Crystals of the CsCl type: calculated density and lattice parameter a

The following table gives calculated values of density and lattice parameter a for 7 crystals of the CsCl type. The calculations were carried out in CP2K at the PBE level.

```
crystal  density (g/cm³)   a (Å)
AlIr              13.293  3.0141
AlRh               7.939  3.0062
ZrNi               7.536  3.2087
AlCo               6.149  2.8522
YZn                5.554  3.5863
CaTe               4.579  3.9323
LaMg               4.223  4.0036
```

The density spans a range from 4.223 g/cm³ for LaMg up to 13.293 g/cm³ for AlIr. The lattice parameter a and the density broadly move in opposite directions, so that crystals whose lattice parameter a is larger usually have a lower density. Not all crystals follow the trend, as AlIr and AlCo show. The lattice parameter a is larger for AlIr (3.0141 Å versus 2.8522 Å), but the density of AlIr, 13.293 g/cm³, is higher than that of AlCo, 6.149 g/cm³. The density increases steadily along AlCo 6.149 g/cm³, AlRh 7.939 g/cm³, AlIr 13.293 g/cm³, a series in which one element descends through its group while the rest of the formula is kept. Averaged over the 3 crystals that contain aluminium, the density comes to 9.127 g/cm³, compared with 5.473 g/cm³ for the others. For AlIr the lattice parameter a is 3.0141 Å and for AlRh it is 3.0062 Å, so the two hardly differ, yet the density amounts to 13.293 g/cm³ in the first case and 7.939 g/cm³ in the second.

The volumes from PBE are usually slightly larger than measured, and the densities are correspondingly a little too low.